# Band gap and maximum atomic spin moment computed for a set of crystals of three elements

Using HSEsol in VASP 6.6.1, we computed the band gap and maximum atomic spin moment of 11 crystals of three elements. The table summarizes these results. The crystal structures were relaxed beforehand with rev-vdW-DF2. The mean atomic mass is not a computed result. It follows directly from the chemical formula.

| crystal | band gap (eV) | max. spin moment of an atom (μB) | mean atomic mass (u) |
|---|---|---|---|
| MnPTe3 (C2/m) | 0.0 | 4.3 | 93.7 |
| Mn2BiCl (P4mm) | 0.0 | 4.1 | 88.6 |
| ScFeCl6 (R3) | 2.9 | 4.1 | 39.2 |
| FeSbO3 (P4mm) | 2.6 | 4.1 | 45.1 |
| TiFeCl6 (R3) | 1.7 | 3.6 | 39.6 |
| FePS3 (C2/m) | 2.6 | 3.5 | 36.6 |
| CrSBr (Pmmn) | 1.7 | 3.1 | 54.7 |
| TiCrS4 (P2/m) | 0.0 | 2.8 | 38.0 |
| HfVTe4 (P2/m) | 0.0 | 1.9 | 123.3 |
| NiSnBr6 (R3) | 2.7 | 1.6 | 82.1 |
| NiPS3 (C2/m) | 2.6 | 1.4 | 37.2 |

The maximum atomic spin moment spans from 1.4 μB for NiPS3 to 4.3 μB for MnPTe3. In this set, the maximum atomic spin moment does not follow the mean atomic mass in any clear way. Averaged over the 3 crystals that contain chlorine, the maximum atomic spin moment is 3.9 μB. The other crystals give a mean of 2.8 μB. Consider FePS3 and NiPS3. Their mean atomic masses are close (36.6 u and 37.2 u). Their maximum atomic spin moments are clearly different (3.5 μB and 1.4 μB).